## Calculated density and lattice parameter a of crystals of the WC type

For 9 crystals of the WC type, the density and lattice parameter a were calculated with CHGNet 0.3.0 using the chgnet package, and the results are collected in the following table.

```
crystal,density (g/cm³),a (Å)
NbAs,7.8,3.4696
NbP,6.4,3.3564
MoP,7.2,3.2418
NbN,8.0,2.9785
WC,15.3,2.9258
WN,15.8,2.8631
NiPd,10.2,2.7127
LiIr,12.1,2.6674
MnCo,8.9,2.4671
```

The largest lattice parameter a in the table belongs to NbAs (3.4696 Å), while MnCo has the smallest (2.4671 Å). As a rule, though not without exceptions, the crystals whose density is higher are those whose lattice parameter a is smaller. Not every pair follows this rule. With 15.3 g/cm³ against 8.9 g/cm³, WC has a higher density than MnCo, but its lattice parameter a is larger: 2.9258 Å compared with 2.4671 Å. If the table is divided into the 3 crystals that contain niobium and the others, the mean lattice parameter a of the two groups is 3.2682 Å and 2.8130 Å respectively. The lattice parameter a increases steadily along the series NbN 2.9785 Å, NbP 3.3564 Å, NbAs 3.4696 Å, in which one element is replaced by the next one down its group.